For 14 crystals of three elements, the density and volume per atom listed here come from calculations with EAM, carried out in LAMMPS. The mean atomic mass listed in the table is not a result of the calculations. It follows directly from the chemical formula.

```
crystal	structure	mean atomic mass (u)	density (g/cm³)	volume per atom (Å³)
TiTa2W	C2/m	148.4	14.3	17.27
Zr2FePt3	R-3m	137.3	13.6	16.72
TiPt4Mo	F-43m	154.0	15.9	16.09
Cu2Ag3Au3	P-4m2	130.2	13.7	15.74
Co3AgW2	R-3m	108.7	12.9	13.97
CoNiPt2	P2/m	126.9	16.5	12.79
TiNiCu6	Pmm2	61.0	8.1	12.52
AlCo3Cu4	P3m1	57.2	7.9	11.96
Fe2CoPt	I4/mmm	91.4	12.8	11.90
Fe2CoNi	Pmmm	57.3	8.4	11.37
Fe2Ni5Pt	P4/mmm	75.0	11.0	11.30
Fe2Co2Ni	R3m	57.6	8.5	11.29
FeCoNi2	R3m	58.0	8.5	11.29
Fe3Co4Ni5	P4/mmm	58.1	8.6	11.17
```

- At one end of the range stands TiTa2W, whose volume per atom of 17.27 Å³ is the largest here. At the other end is Fe3Co4Ni5, with 11.17 Å³.
- In most cases, the crystals with the larger volume per atom are also the ones with the higher mean atomic mass.
- Not every crystal follows suit. Although AlCo3Cu4 exceeds Fe3Co4Ni5 in volume per atom, with 11.96 Å³ against 11.17 Å³, its mean atomic mass of 57.2 u is lower than that of Fe3Co4Ni5, which is 58.1 u.
- Likewise, the volume per atom of TiNiCu6 is larger than that of Fe2CoPt, 12.52 Å³ against 11.90 Å³, and still its mean atomic mass is lower, with 61.0 u for TiNiCu6 compared with 91.4 u for Fe2CoPt.
- Taken as a group, the 7 crystals that contain nickel reach an average volume per atom of 11.68 Å³, whereas the rest average 14.81 Å³.